### The bulk modulus, volume per atom and Young's modulus of crystals of space group Fm-3m that contain lithium

This section treats 8 crystals of space group Fm-3m that contain lithium. The table gives their bulk modulus, volume per atom and Young's modulus, each computed with PET-OMAD-S in UPET.

```
crystal,bulk modulus (GPa),volume per atom (Å³),Young's modulus (GPa)
LiScAl6,71.77,16.575,127.64
Li3Bi,27.67,18.384,46.67
LiPd7,171.28,14.231,139.47
Na3Li,9.04,32.153,6.25
LiPt7,228.99,14.540,227.31
Li3Pb,25.66,18.088,35.96
LiW2O6,229.52,12.514,294.73
SrLi3,12.48,29.143,3.32
```

A higher Young's modulus tends to go with a higher bulk modulus in this table. Compare Na3Li with SrLi3. The Young's modulus of Na3Li is higher (6.25 GPa against 3.32 GPa), while its bulk modulus is lower (9.04 GPa against 12.48 GPa). The bulk modulus spans a range from 9.04 GPa for Na3Li to 229.52 GPa for LiW2O6.